The table below lists the mean nearest-neighbour distance and density of 12 crystals of space group Pm, calculated with PET-OMAD-S in UPET 0.3.1. The mean atomic mass listed in the table is not a result of the calculations but follows directly from the chemical formula.

```
crystal,mean atomic mass (u),mean nearest-neighbour distance (Å),density (g/cm³)
TaSiC2,58.26,1.9459,7.94
Bi2SbAs,153.66,2.8665,8.46
Al2Ga2InAs3P2,59.49,2.4159,4.34
LaLu2YO6,67.38,2.2293,8.08
Ti3GeO8,28.69,1.8188,2.95
Si3GeSnC3,38.95,1.9765,4.65
Sn2Pb6TeSe7,135.06,3.0125,7.86
Cd3Pd3Bi2,134.31,2.8029,11.11
ZrSi5Ge3C3,40.46,2.0543,4.39
MgCd3Te2Se2,96.83,2.6577,5.22
Pt4SiGe3,128.29,2.4671,13.46
BeCd2HgSe4,93.79,2.4327,6.23
```

In general, the mean atomic mass is higher where the density is higher, with some exceptions. The tendency does not hold for TaSiC2 and MgCd3Te2Se2: with 7.94 g/cm³ the density of TaSiC2 is higher than the 5.22 g/cm³ of MgCd3Te2Se2, while the mean atomic mass of TaSiC2, 58.26 u, is lower than that of MgCd3Te2Se2, 96.83 u. Although the atoms of MgCd3Te2Se2 are heavier, it is the less dense of the two because they occupy more space, with a volume per atom of 30.777 Å³ against 12.180 Å³ for TaSiC2. TaSiC2 and Sn2Pb6TeSe7 differ little in density, with 7.94 g/cm³ and 7.86 g/cm³ respectively, but considerably in mean atomic mass, with 58.26 u and 135.06 u.